For 14 crystals that contain lead, the table gives the band gaps. The calculations used HSEsol as implemented in the unnamed plane-wave code. The structures used here had been relaxed with PBE. The mean atomic mass is not a calculated result. It follows from the formula.

| crystal | structure | mean atomic mass (u) | band gap (eV) |
|---|---|---|---|
| Sr2MgNb2PbO9 | P-3m1 | 49 | 4.3 |
| Sc2CdPbO6 | P-6m2 | 51 | 0.0 |
| ZnGa2PbO6 | P-6m2 | 51 | 0.0 |
| SrLi2PbN2 | Fmmm | 56 | 0.0 |
| ZnIn2PbO6 | P-6m2 | 60 | 0.0 |
| HfTiPb2O6 | P4/mmm | 74 | 2.9 |
| HfPbO3 | cubic perovskite | 87 | 3.4 |
| Ni3Pb2S2 | R-3m | 94 | 0.0 |
| Cd2PbSe2S | P-3m1 | 104 | 0.8 |
| Sn2Pb4TeSeS4 | Amm2 | 117 | 1.2 |
| SnPb2Se3 | P-3m1 | 128 | 0.4 |
| MgPb2Te2Se | P-3m1 | 129 | 0.9 |
| Pb2TeS | P4/mmm | 144 | 0.5 |
| SnPb4Te2Se3 | R3m | 144 | 0.8 |

In this set, the mean atomic mass does not follow the band gap in any clear way.